### Table of films with (110) faces with their computed density of states near the Fermi level and net spin moment per atom

Each row is one of 14 films with (110) faces, and the columns give the density of states near the Fermi level and net spin moment per atom. The numbers are calculated, using WC as implemented in FLEUR. The geometry of each crystal comes from an earlier relaxation with PBE.

```json
[
  {"crystal": "CoAu(110)", "crystal structure": "P4/mmm", "film": "9.8 Å", "DOS within 0.2 eV of the Fermi level (states/eV per atom)": 1.429, "net moment per atom (μB)": 0.9},
  {"crystal": "MnAl2Cu(110)", "crystal structure": "P4/mmm", "film": "8.0 Å", "DOS within 0.2 eV of the Fermi level (states/eV per atom)": 0.578, "net moment per atom (μB)": 0.7},
  {"crystal": "MnNi2(110)", "crystal structure": "–", "film": "8 Å, Ni at the surface", "DOS within 0.2 eV of the Fermi level (states/eV per atom)": 1.176, "net moment per atom (μB)": 1.6},
  {"crystal": "TiCrN2(110)", "crystal structure": "P4/mmm", "film": "8.4 Å", "DOS within 0.2 eV of the Fermi level (states/eV per atom)": 0.411, "net moment per atom (μB)": 0.7},
  {"crystal": "Fe(110)", "crystal structure": "–", "film": "8 Å, Fe at the surface", "DOS within 0.2 eV of the Fermi level (states/eV per atom)": 1.214, "net moment per atom (μB)": 2.4},
  {"crystal": "LiCoO2(110)", "crystal structure": "P4/mmm", "film": "8.3 Å", "DOS within 0.2 eV of the Fermi level (states/eV per atom)": 0.502, "net moment per atom (μB)": 0.6},
  {"crystal": "NiPdPt2(110)", "crystal structure": "Pmmm", "film": "8.9 Å", "DOS within 0.2 eV of the Fermi level (states/eV per atom)": 1.732, "net moment per atom (μB)": 0.4},
  {"crystal": "Ni2CuIr(110)", "crystal structure": "Pmmm", "film": "8.5 Å", "DOS within 0.2 eV of the Fermi level (states/eV per atom)": 1.527, "net moment per atom (μB)": 0.3},
  {"crystal": "Co2Pd7(110)", "crystal structure": "–", "film": "12 Å, Co at the surface", "DOS within 0.2 eV of the Fermi level (states/eV per atom)": 1.629, "net moment per atom (μB)": 0.7},
  {"crystal": "Ni2Pd7(110)", "crystal structure": "–", "film": "12 Å, Ni at the surface", "DOS within 0.2 eV of the Fermi level (states/eV per atom)": 1.753, "net moment per atom (μB)": 0.4},
  {"crystal": "Co2PdPt(110)", "crystal structure": "Pmmm", "film": "6.5 Å", "DOS within 0.2 eV of the Fermi level (states/eV per atom)": 1.210, "net moment per atom (μB)": 1.2},
  {"crystal": "MnZn(110)", "crystal structure": "CsCl type", "film": "8.5 Å", "DOS within 0.2 eV of the Fermi level (states/eV per atom)": 0.915, "net moment per atom (μB)": 1.6},
  {"crystal": "CoSi(110)", "crystal structure": "–", "film": "10 Å, Co at the surface", "DOS within 0.2 eV of the Fermi level (states/eV per atom)": 0.630, "net moment per atom (μB)": 0.2},
  {"crystal": "CoPt(110)", "crystal structure": "P4/mmm", "film": "9.5 Å", "DOS within 0.2 eV of the Fermi level (states/eV per atom)": 1.436, "net moment per atom (μB)": 1.2}
]
```

Sorting by net spin moment per atom tells you little about the density of states near the Fermi level. The two don't follow each other in any obvious way in this set. The net spin moment per atom spans from 0.2 μB for CoSi(110) up to 2.4 μB for Fe(110).